## Maximum atomic spin moments for a set of crystals of four elements

The following table gathers calculated maximum atomic spin moments for 19 crystals of four elements. The calculations were performed in VASP at the PBEsol+U level. The calculations start from structures that had been relaxed with PBEsol. Unlike the other columns, the mean atomic mass is fixed by the formula alone and was not calculated.

```
crystal     structure  mean atomic mass (u)  max. spin moment of an atom (μB)
ScFeBi2O6          R3                    61                               4.2
Li2FeP2S6        P312                    29                               3.7
BaFe2P2Cl2       C2/m                    55                               2.6
NdFeAsO        P4/nmm                    73                               3.0
La2TiGaO6      P4/mmm                    49                               0.6
HfTi2WO8         Cmm2                    49                               0.7
Mn2MoGeO7          Cm                    35                               4.5
EuAl2GaPt        I4mm                    94                               6.7
MnTl4SnF12       R-3m                    68                               3.0
Ca2TiMnO6       Fm-3m                    28                               2.9
TaFePb2O6        Pmna                    75                               4.3
GdAl2GaO6          Cm                    38                               6.9
Mg2CuHg3O6       C2/m                    67                               0.8
HfV2WO8          Cmm2                    49                               1.8
Sc2FeCoO6          R3                    30                               4.3
CrCuSnS4         Imma                    52                               3.1
Dy2TaNbO8          P2                    61                               4.9
La2VNiO6       P4/mmm                    48                               1.6
TiMnPb2O6       Fm-3m                    61                               2.9
```

As far as these crystals are concerned, the maximum atomic spin moment and the mean atomic mass seem to vary independently. If one separates the 4 crystals that contain titanium from the others, the mean maximum atomic spin moment is 1.8 μB in the first group and 3.7 μB in the second.